## Calculated band gaps of crystals that contain zinc

Calculated values of the band gaps for 8 crystals that contain zinc are summarized below. The calculations used GLLB-SC as implemented in GPAW 26.7.0. The calculations start from structures that had been relaxed with PBE. The mean atomic mass in the table is not a result of the calculations but follows directly from the formula.

| crystal | band gap (eV) | mean atomic mass (u) |
|---|---|---|
| ZnCd3S4 (Cm) | 2.458 | 66.36 |
| ZnSO4 (I-4) | 7.945 | 26.91 |
| Mg3Zn5O8 (Imm2) | 3.800 | 32.99 |
| Zn8SeS7 (Pm) | 3.099 | 51.65 |
| Ca4ZnO5 (I4/m) | 5.449 | 30.57 |
| MgZn3O4 (I-42m) | 3.192 | 35.56 |
| ZnS (zinc blende) | 3.455 | 48.72 |
| ZnCd3Se2S2 (Pm) | 1.533 | 78.08 |

The mean atomic mass and the band gap broadly move in opposite directions: a higher mean atomic mass usually goes with a smaller band gap. ZnS runs against this trend. Its mean atomic mass is higher than that of MgZn3O4 (48.72 u against 35.56 u), yet its band gap is larger (3.455 eV against 3.192 eV). The band gap ranges from 1.533 eV for ZnCd3Se2S2 to 7.945 eV for ZnSO4.